### Data on crystals of three elements: minimum optical phonon frequency, mean nearest-neighbour distance and maximum zone-centre phonon frequency without LO shift

Listed here are 9 crystals of three elements with their minimum optical phonon frequency, mean nearest-neighbour distance and maximum zone-centre phonon frequency without LO shift. All values were calculated with MACE-MPA-0 in MACE.

\begin{tabular}{lrrr}
\hline
crystal & min. optical phonon at Γ (cm⁻¹) & mean nearest-neighbour distance (Å) & max. phonon at Γ, no LO shift (cm⁻¹) \\
\hline
Zr3V2N5 (Immm) & 107 & 2.18 & 543 \\
Cu3SeS2 (P-6m2) & -34 & 2.28 & 322 \\
Nb3NiSi4 (Pm) & 105 & 2.42 & 443 \\
Al3Co3Ni2 (P4mm) & 109 & 2.43 & 360 \\
VNiPt (Pmmm) & 70 & 2.58 & 241 \\
Fe2PdPt (C2/m) & 100 & 2.68 & 217 \\
Cu2AgSn (Cmcm) & 48 & 2.68 & 174 \\
ZrNbRu2 (P4/mmm) & 92 & 2.78 & 232 \\
BaCa2Sb2 (Cmc2\_1) & 51 & 3.22 & 207 \\
\hline
\end{tabular}

In general, a larger mean nearest-neighbour distance goes with a lower maximum zone-centre phonon frequency without LO shift in this table, though not in every case. One case against the tendency: ZrNbRu2, with a larger mean nearest-neighbour distance than Cu2AgSn (2.78 Å against 2.68 Å), has a maximum zone-centre phonon frequency without LO shift of 232 cm⁻¹, which is higher than the 174 cm⁻¹ of Cu2AgSn.

Negative entries in this table stand for imaginary frequencies. A structure with such a mode is not stable in the form shown.